**Computed minimum direct gap, surface energy and electron affinity of selected films with (11-20) faces that contain arsenic**

This table reports calculated minimum direct gap, surface energy and electron affinity for 12 films with (11-20) faces that contain arsenic. The calculations used PBE in VASP 6.6.1.

| crystal | crystal structure | film | minimum direct gap (eV) | surface energy (J/m²) | electron affinity (eV) |
|---|---|---|---|---|---|
| Al2SbAs(11-20) | R3m | 8.5 Å | 1.31 | 0.5 | 4.13 |
| InAs(11-20) | wurtzite | 8.7 Å | 1.01 | 0.4 | 4.09 |
| Ga2InAs3(11-20) | P3m1 | 8.4 Å | 0.97 | 0.5 | 3.97 |
| Ga2SbAs(11-20) | R3m | 6.3 Å | 0.50 | 0.5 | 4.61 |
| AlIn4As2P3(11-20) | R3m | 6.3 Å | 0.84 | 0.6 | 4.54 |
| Al2Ga2AsP3(11-20) | R3m | 7.9 Å | 1.60 | 0.7 | 4.17 |
| GaInAsN(11-20) | P3m1 | 3.8 Å | 1.73 | 0.4 | 3.63 |
| In5As4N(11-20) | R3m | 8.5 Å | 0.60 | 0.3 | 4.42 |
| GaAlAs2(11-20) | P3m1 | 8.1 Å | 1.66 | 0.5 | 3.77 |
| AlGa2Sb2As(11-20) | P3m1 | 6.5 Å | 0.44 | 0.5 | 4.64 |
| Ga5AsP4(11-20) | R3m | 3.9 Å | 1.98 | 0.5 | 3.67 |
| Ga2In3As3P2(11-20) | R3m | 8.4 Å | 1.09 | 0.5 | 3.98 |

For the majority of entries, a larger electron affinity is accompanied by a smaller minimum direct gap. Comparing Al2Ga2AsP3(11-20) with Ga2InAs3(11-20) gives a counterexample. The electron affinity of Al2Ga2AsP3(11-20) (4.17 eV) exceeds that of Ga2InAs3(11-20) (3.97 eV), while the minimum direct gap of Al2Ga2AsP3(11-20) (1.60 eV) is larger than that of Ga2InAs3(11-20) (0.97 eV).